For 9 crystals of space group C2/m that contain oxygen, the table gives the band gaps as obtained from PBE calculations carried out with VASP. The atomic positions and cell shapes had already been relaxed with PBEsol before the present calculations. The column with the mean atomic mass is taken from the formula of each crystal rather than computed. We should keep in mind that PBE usually gives band gaps smaller than the measured values.

```
crystal,mean atomic mass (u),band gap (eV)
TiO2,26.62,2.76
Ge2OF5,32.03,3.20
NaLiNb4O10,35.10,0.00
LuScFe4O8,40.81,0.00
Sn2OF5,43.55,1.91
K2WO4,46.58,4.70
Sr4TaRhO8,54.45,0.17
LaAgW2O8,61.87,2.79
Pb2OF5,65.67,0.99
```

Only one element differs between the members of the series Ge2OF5 3.20 eV, Sn2OF5 1.91 eV, Pb2OF5 0.99 eV, moving down a group, and the band gap decreases throughout. Between the mean atomic mass and the band gap there is no clear relation in this table.